Crystals of four elements: band gaps

The table below lists the band gaps of 11 crystals of four elements, calculated with PW91 in VASP. The mean atomic mass follows from the formula alone and was not calculated.

\begin{tabular}{lrr}
\hline
crystal & band gap (eV) & mean atomic mass (u) \\
\hline
ZrHfSnO6 (P3m1) & 2.54 & 54 \\
ZrHfSiO6 (P3m1) & 2.45 & 44 \\
LiGaSeS (I2\_12\_12\_1) & 2.45 & 47 \\
Al2InBN4 (P-42m) & 1.94 & 29 \\
ZrPbSeO2 (P4/mmm) & 1.04 & 82 \\
MgCdTeS (P3m1) & 0.64 & 74 \\
Li3GaPbTe4 (P-43m) & 0.51 & 90 \\
Zn3TeSeS (P3m1) & 0.33 & 72 \\
LaAgSO (P3m1) & 0.17 & 74 \\
Na2Re2AsP (P4mm) & 0.00 & 87 \\
Hf2Ti2ZnAu (Cm) & 0.00 & 119 \\
\hline
\end{tabular}

For the 3 crystals that contain zirconium, the band gap averages 2.01 eV. The remaining crystals average 0.76 eV. Crystals with a higher mean atomic mass tend to have a smaller band gap, although the trend is not strict. This does not hold for ZrHfSnO6 and Al2InBN4. Although the mean atomic mass of ZrHfSnO6 is higher (54 u compared with 29 u), its band gap is larger (2.54 eV compared with 1.94 eV).